## Band gaps of crystals that contain strontium

The following table gathers 10 crystals that contain strontium, together with their band gaps as calculated at the HSE06@PBE level in GPAW. Before these calculations, all structures were relaxed with a different method, PBE+D3(BJ). The column with the mean atomic mass is derived from the formula and does not come from the calculations.

| crystal | mean atomic mass (u) | band gap (eV) |
|---|---|---|
| SrCaF4 (P4/nmm) | 33.9 | 7.544 |
| SrPbF4 (P4/nmm) | 61.8 | 5.383 |
| SrHCl (P4/nmm) | 41.4 | 5.088 |
| Sr2I3Br (P3m1) | 106.0 | 4.811 |
| Na4SrSe2F2 (P4/mmm) | 41.7 | 2.290 |
| SrZrI2O2 (P4mm) | 77.4 | 2.259 |
| SrSbSe3 (R-3) | 89.3 | 1.945 |
| SrBiS2F (P4/nmm) | 75.9 | 1.248 |
| SrPbAsBr (Pmm2) | 112.4 | 0.772 |
| SrPbPI (Pmm2) | 113.2 | 0.608 |

There is a general tendency in the table for the mean atomic mass to decrease as the band gap increases. Contrary to this tendency, Sr2I3Br has a larger band gap than SrBiS2F (4.811 eV against 1.248 eV), while its mean atomic mass is higher (106.0 u against 75.9 u).